This table holds calculated density and volume per atom for 12 crystals of space group I4/mmm that contain aluminium. I ran the calculations in the unnamed code at the r2SCAN level. No calculation was needed for the mean atomic mass, since the formula fixes it.

```
crystal	density (g/cm³)	mean atomic mass (u)	volume per atom (Å³)
Y2AlN3	5.24	41.1	13.03
Sc2Al	3.05	39.0	21.24
TiAl3	3.42	32.2	15.65
ScAl3	2.98	31.5	17.57
Al2Pt	8.04	83.0	17.14
Al	2.74	27.0	16.36
AlO3	3.87	18.7	8.04
LaAl2N3	5.09	39.1	12.77
Al2Ru	6.26	51.7	13.72
AlGa2N3	6.40	34.7	9.01
EuAl4	4.10	52.0	21.04
AlAu2	14.22	140.3	16.39
```

The density ranges from 2.74 g/cm³ for Al to 14.22 g/cm³ for AlAu2. As a rule, the mean atomic mass and the density rise together in this table, though not in every case. One deviation concerns EuAl4 and AlGa2N3: with 52.0 u against 34.7 u, EuAl4 has the higher mean atomic mass, yet its density, 4.10 g/cm³, is lower than the 6.40 g/cm³ of AlGa2N3. Although the atoms of EuAl4 are heavier than those of AlGa2N3, EuAl4 has the lower density, because its volume per atom is 21.04 Å³ compared with 9.01 Å³.